## Crystals of three elements and their net spin moments per atom

For this table we took 9 crystals of three elements and ran optB88-vdW calculations in SIESTA 5.4.2 to get their net spin moments per atom. Before any of this, the crystal structures had been relaxed with LDA. Unlike the other columns, the mean atomic mass needed no calculation, since the formula fixed it.

\begin{tabular}{lrr}
\hline
crystal & mean atomic mass (u) & net moment per atom (μB) \\
\hline
Al2CoO4 (spinel) & 25.3 & 0.00 \\
Fe3Ni3Se8 (C2/m) & 69.7 & 0.17 \\
TiFe3Ge8 (C222) & 66.4 & 0.21 \\
Fe3ReGe8 (C222) & 77.9 & 0.32 \\
CrFe3Ge8 (C222) & 66.7 & 0.35 \\
MnFe3Ge8 (C222) & 67.0 & 0.36 \\
Co3Au3Sn2 (R3m) & 125.6 & 0.45 \\
VOF (R-3) & 28.6 & 0.67 \\
MnCdO2 (P3m1) & 49.8 & 1.21 \\
\hline
\end{tabular}

For net spin moment per atom, the range ran from 0.00 μB for Al2CoO4 up to 1.21 μB for MnCdO2. The mean atomic masses and net spin moments per atom in the table did not line up in any clear way. Averaged over the 3 crystals that contain oxygen, the net spin moment per atom came to 0.63 μB, and over the rest to 0.31 μB.